# Table of calculated distance to the site's neighbours and change in volume per atom: point defects in crystals that contain selenium

Calculations with PBE+D3(BJ) in VASP 6.6.1 were carried out for 14 point defects in crystals that contain selenium. The resulting distance to the site's neighbours and change in volume per atom are summarized in the table.

| crystal | crystal structure | defect | mean distance to neighbours (Å) | change in volume (%) |
|---|---|---|---|---|
| HfSe2 | CdI2 type | 25% P, −3% biaxial strain in the (0001) plane | 2.58 | -3.68 |
| PtSnSe4 | P-3m1 | Al-doped, cell of 24 atoms | 2.59 | -3.15 |
| AlSbSe3 | P3m1 | 25% Ti | 2.60 | -2.96 |
| ZrHfSnSe6 | P3m1 | Ta-doped, cell of 36 atoms | 2.62 | -1.40 |
| Mo4Te4Se3S | P3m1 | Sb-doped, cell of 36 atoms | 2.77 | -0.81 |
| TiPtTe2Se2 | P3m1 | 25% Bi | 2.76 | 0.06 |
| Al4TeSeS2 | P3m1 | Cl-doped, cell of 32 atoms | 2.63 | 0.61 |
| ZrSn4Se2S8 | P3m1 | 8.33% Bi | 2.78 | 0.90 |
| Ga2In2Se3S | P3m1 | 25% Cd | 2.61 | 1.17 |
| Bi2Se3 | R-3m | 16.7% Cl | 3.16 | 1.86 |
| Hf3SeS5 | P3m1 | 5% Bi | 2.99 | 1.88 |
| MoSeS | P6_3mc | 25% I, +1.5% biaxial strain in the (0001) plane | 2.83 | 2.22 |
| Se | P3_221 | 3.7% Sb | 2.67 | 3.30 |
| NbSe2 | CdI2 type | 11.1% Bi | 2.78 | 4.56 |

Values of the distance to the site's neighbours range from 2.58 Å for HfSe2 with 25% P to 3.16 Å for Bi2Se3 with 16.7% Cl. A broad positive relation between change in volume per atom and distance to the site's neighbours is seen: the crystals with a larger change in volume per atom mostly show a larger distance to the site's neighbours. One deviation is seen for Ga2In2Se3S with 25% Cd compared with Sb-doped Mo4Te4Se3S: the change in volume per atom is larger for Ga2In2Se3S with 25% Cd (1.17 %) than for Sb-doped Mo4Te4Se3S (-0.81 %), whereas the distance to the site's neighbours of Ga2In2Se3S with 25% Cd (2.61 Å) is smaller than that of Sb-doped Mo4Te4Se3S (2.77 Å).